**Results for films that contain tellurium: ionisation energy and band gap**

This table contains ionisation energy and band gap of 6 films that contain tellurium. The values come from r2SCAN+D4 calculations run in the unnamed plane-wave code.

| crystal | crystal structure | film | ionisation energy (eV) | band gap (eV) |
|---|---|---|---|---|
| LaBiTeO2(100) | I4mm | 6.1 Å | 4.60 | 0.4 |
| CdTe(10-10) | wurtzite | 8.1 Å | 5.54 | 1.8 |
| BeTe(110) | zinc blende | 9.9 Å | 5.52 | 2.0 |
| ZnTe(110) | zinc blende | 13.1 Å | 5.40 | 2.2 |
| ZnBe3TeSe2S(010) | Cm | 3.8 Å | 5.74 | 2.3 |
| Mg2Zn3Te5(010) | R3m | 6.6 Å | 5.72 | 2.4 |

The band gap ranges from 0.4 eV for LaBiTeO2(100) to 2.4 eV for Mg2Zn3Te5(010). Crystals with a larger band gap tend to have a higher ionisation energy as well. ZnTe(110) and CdTe(10-10) do not follow this tendency. ZnTe(110) has the larger band gap (2.2 eV against 1.8 eV), but its ionisation energy is lower (5.40 eV against 5.54 eV). The mean band gap is 2.3 eV among the 3 crystals that contain zinc and 1.4 eV among the rest.